## Results for point defects in crystals that contain sulfur: distance to the site's neighbours, substitution energy, change in volume per atom and density of states near the Fermi level

We consider 8 point defects in crystals that contain sulfur. Their distance to the site's neighbours, substitution energy, change in volume per atom and density of states near the Fermi level were computed in VASP 6.6.1 at the rev-vdW-DF2 level and are listed below.

| crystal | crystal structure | defect | mean distance to neighbours (Å) | substitution energy (eV) | change in volume (%) | DOS within 0.4 eV of the Fermi level (states/eV per atom) |
|---|---|---|---|---|---|---|
| NbWTe3S | P3m1 | As-doped, cell of 24 atoms | 2.60 | 0.5 | −1.748 | 0.525 |
| HfTiSe2S2 | P2/m | Al-doped, cell of 24 atoms | 2.50 | 1.8 | −0.319 | 0.221 |
| HfVS4 | P-3m1 | Cr-doped, cell of 24 atoms | 2.40 | 0.9 | −0.044 | 0.402 |
| TiPbSe2S2 | P3m1 | Nb-doped, cell of 24 atoms | 2.54 | −3.4 | −0.026 | 0.446 |
| TaSnSeS3 | Pm | Sb-doped, cell of 24 atoms | 2.70 | 0.3 | 0.253 | 0.280 |
| NbW3Se6S2 | P3m1 | Te-doped, cell of 36 atoms | 2.72 | 0.8 | 1.113 | 0.265 |
| NbWMo2S8 | Pmm2 | Br-doped, cell of 24 atoms | 2.62 | −0.1 | 1.518 | 0.199 |
| TaWSe3S | P3m1 | Te-doped, cell of 24 atoms | 2.79 | 1.5 | 3.121 | 0.356 |

The change in volume per atom and the distance to the site's neighbours tend to rise together. Where the change in volume per atom is larger, the distance to the site's neighbours is mostly larger too. Not every pair follows this. Cr-doped HfVS4 has a change in volume per atom of −0.044 %, and As-doped NbWTe3S one of −1.748 %. The distance to the site's neighbours of Cr-doped HfVS4 is smaller, however, at 2.40 Å compared with 2.60 Å. Among these crystals, the change in volume per atom of Te-doped TaWSe3S is largest, namely 3.121 %. That of As-doped NbWTe3S is smallest, namely −1.748 %. Each defect is neutral. Its energy is stated for atoms exchanged with the pure elements.